The table lists the surface energy and density of states near the Fermi level of 12 films that contain boron, calculated with PBEsol in CP2K 2026.2.

| crystal | crystal structure | film | surface energy (J/m²) | DOS within 0.2 eV of the Fermi level (states/eV per atom) |
|---|---|---|---|---|
| VCoB2(100) | I-4m2 | 5.9 Å | 4.092 | 0.745 |
| CoB(100) | Pnma | 7.6 Å | 3.538 | 0.683 |
| TiB(010) | Pnma | 6.1 Å | 3.490 | 0.668 |
| CoNiB2(001) | P2_1/m | 5.3 Å | 2.689 | 0.656 |
| Ni2B(101) | I4/mcm | 6.4 Å | 2.729 | 0.656 |
| VReB4(11-20) | P-6m2 | 4.3 Å | 3.752 | 0.632 |
| LaNiBN(001) | P4/nmm | 7.5 Å | 1.008 | 0.537 |
| LuNi2B2C(100) | I4/mmm | 3.4 Å | 2.491 | 0.512 |
| RuB2(100) | Pmmn | 4.3 Å | 3.123 | 0.408 |
| AlB2AsP2(11-20) | P3m1 | 5.0 Å | 0.958 | 0.386 |
| RhB(10-10) | NiAs type | 11.6 Å | 2.792 | 0.205 |
| AlBP2(100) | C2/m | 17.7 Å | 0.800 | 0.161 |

The density of states near the Fermi level ranges from 0.161 states/eV per atom for AlBP2(100) to 0.745 states/eV per atom for VCoB2(100). As a rule, though not without exception, the crystals with a higher surface energy also show a higher density of states near the Fermi level. RhB(10-10) and LaNiBN(001) run against this tendency. The surface energy of RhB(10-10) is higher (2.792 J/m² against 1.008 J/m²), yet its density of states near the Fermi level is lower (0.205 states/eV per atom against 0.537 states/eV per atom). The comparison of RuB2(100) with CoNiB2(001) yields a further exception. Of the two, RuB2(100) has the higher surface energy, 3.123 J/m² as opposed to 2.689 J/m². Its density of states near the Fermi level, however, is lower: 0.408 states/eV per atom for RuB2(100) against 0.656 states/eV per atom for CoNiB2(001). The 3 crystals that contain cobalt have a mean density of states near the Fermi level of 0.695 states/eV per atom, compared with 0.463 states/eV per atom for the rest.